### Minimum direct gaps across crystals of space group R-3

We ran PBEsol in SIESTA 5.4.2 on 11 crystals of space group R-3. What came out is the minimum direct gaps you see in the table. One thing to know: the crystal structures came from an earlier relaxation with r2SCAN. Everything is calculated except the mean atomic mass. That one you read off the formula.

```
crystal      mean atomic mass (u)  minimum direct gap (eV)
La4ZrSi2O12                 47.11                      3.8
YSc2AlO6                    30.18                      4.5
Ga2S3                       47.13                      0.7
KAuC2N2                     48.02                      2.6
Lu2YAlO6                    56.18                      3.9
LiMnF3                      23.77                      2.9
NaNbO3                      32.78                      4.0
NaAuC2N2                    45.33                      1.5
Ba3WO6                      69.18                      3.0
La2YAlO6                    48.97                      4.3
Ba2TaBiO6                   76.06                      2.6
```

In this set of crystals, the minimum direct gap and the mean atomic mass don't show a clear connection. Which crystal has the largest minimum direct gap? That's YSc2AlO6, at 4.5 eV. The smallest belongs to Ga2S3, at 0.7 eV. Calculations like these do not show if all these crystals can be made. Some of them exist only on paper.